Listed: refractive index and band gap of 9 crystals of three elements, computed with PBEsol in VASP. With PBEsol, calculated band gaps usually fall below measured values.

```json
[
  {"crystal": "Mg2ZnS3 (I-4m2)", "long-wavelength refractive index": 2.17, "band gap (eV)": 2.768},
  {"crystal": "Cs2HgS (Heusler)", "long-wavelength refractive index": 2.57, "band gap (eV)": 1.690},
  {"crystal": "LaAlO3 (cubic perovskite)", "long-wavelength refractive index": 2.20, "band gap (eV)": 3.426},
  {"crystal": "Al3AsP2 (Cc)", "long-wavelength refractive index": 2.95, "band gap (eV)": 1.374},
  {"crystal": "Be4Te3Se (P-43m)", "long-wavelength refractive index": 2.69, "band gap (eV)": 1.809},
  {"crystal": "SnSiO4 (P321)", "long-wavelength refractive index": 1.60, "band gap (eV)": 2.231},
  {"crystal": "NbBiO4 (P2/c)", "long-wavelength refractive index": 2.65, "band gap (eV)": 2.219},
  {"crystal": "Sr3PbF8 (Pm-3m)", "long-wavelength refractive index": 1.60, "band gap (eV)": 5.140},
  {"crystal": "CaGeO3 (R-3)", "long-wavelength refractive index": 1.96, "band gap (eV)": 3.876}
]
```

Where the band gap is larger, the refractive index is usually lower. Compare LaAlO3 (band gap 3.426 eV, refractive index 2.20) with SnSiO4 (band gap 2.231 eV, refractive index 1.60). LaAlO3 has the larger band gap, yet the higher refractive index.

With almost equal band gap, 2.231 eV for SnSiO4 and 2.219 eV for NbBiO4, the two still differ clearly in refractive index (1.60 and 2.65). At 5.140 eV, the band gap of Sr3PbF8 is the largest in the table. The smallest is that of Al3AsP2, at 1.374 eV.